**Crystals that contain copper compared by degree of spin polarisation near the Fermi level, density and net spin moment per atom**

We report degree of spin polarisation near the Fermi level, density and net spin moment per atom of 13 crystals that contain copper, all computed with PBE using VASP.

| crystal | degree of spin polarisation (%) | density (g/cm³) | net moment per atom (μB) |
|---|---|---|---|
| Ti2NiCuO6 (R3) | 95.2 | 5.042 | 0.3 |
| FeCuRe2 (Pmm2) | 5.7 | 15.258 | 0.4 |
| CoCuAg (P2_1/m) | 64.3 | 9.246 | 0.6 |
| AlCoCu2 (Cmmm) | 45.0 | 7.202 | 0.4 |
| FeCu2H6 (Fm-3m) | 65.8 | 5.508 | 0.2 |
| Co3Cu5Ru2 (P-6m2) | 15.7 | 9.534 | 0.4 |
| MgCuO2 (Cm) | 73.4 | 4.144 | 0.2 |
| CoCu2 (C2/m) | 68.0 | 8.807 | 0.5 |
| Co2CuRu (Cm) | 29.4 | 9.765 | 0.9 |
| Fe5CuRh4 (P4/m) | 77.5 | 9.407 | 1.9 |
| Zn3CuO4 (P3m1) | 38.0 | 5.481 | 0.1 |
| Co3Cu (Cmmm) | 72.9 | 8.954 | 1.2 |
| Co2NiCu3 (P-3m1) | 60.7 | 8.909 | 0.6 |

Crystals with a larger net spin moment per atom mostly have a higher density as well. One departure: Co3Cu exceeds FeCuRe2 in net spin moment per atom (1.2 μB against 0.4 μB), while its density of 8.954 g/cm³ is lower than the 15.258 g/cm³ of FeCuRe2. Co2NiCu3 and Co3Cu5Ru2 also deviate, since Co2NiCu3 has the larger net spin moment per atom (0.6 μB vs. 0.4 μB) but the lower density (8.909 g/cm³ vs. 9.534 g/cm³). The net spin moment per atom is largest for Fe5CuRh4, at 1.9 μB, and smallest for Zn3CuO4, at 0.1 μB. A mean net spin moment per atom of 0.2 μB holds for the 3 crystals that contain oxygen, compared with 0.7 μB for the others.

PBE usually yields slightly larger volumes than measured, hence slightly low densities.